Below are calculated densities of states near the Fermi level for 16 crystals of space group Imm2. Method: LDA, program: Quantum ESPRESSO. Before these calculations, the structures had been relaxed with PBE. Mean atomic mass comes from the formula alone, not from the calculations.

| crystal | DOS within 0.2 eV of the Fermi level (states/eV per atom) | mean atomic mass (u) |
|---|---|---|
| BaRu2PbO6 | 0.68 | 64.27 |
| BaSrRu2O6 | 0.67 | 52.31 |
| WMo3N2 | 0.56 | 83.28 |
| AlNiCu | 0.48 | 49.74 |
| ZrTi2Nb2N5 | 0.45 | 44.28 |
| ZrHfNb3CN4 | 0.41 | 61.65 |
| ZrTiNbN3 | 0.40 | 45.67 |
| TaNbWC3 | 0.40 | 82.29 |
| ZrHf2Nb2N5 | 0.40 | 70.41 |
| CoNiRuSi6 | 0.39 | 43.02 |
| CoIrRuSi6 | 0.35 | 57.86 |
| HfTaWC3 | 0.34 | 96.55 |
| ZrHfNbN3 | 0.33 | 67.44 |
| CoPdRuSi6 | 0.23 | 48.33 |
| TaNbAsP | 0.18 | 94.94 |
| GaIn2As2N | 0.11 | 77.20 |

Mean atomic mass and density of states near the Fermi level show no clear connection in this set of crystals. The highest density of states near the Fermi level belongs to BaRu2PbO6 (0.68 states/eV per atom), the lowest to GaIn2As2N (0.11 states/eV per atom).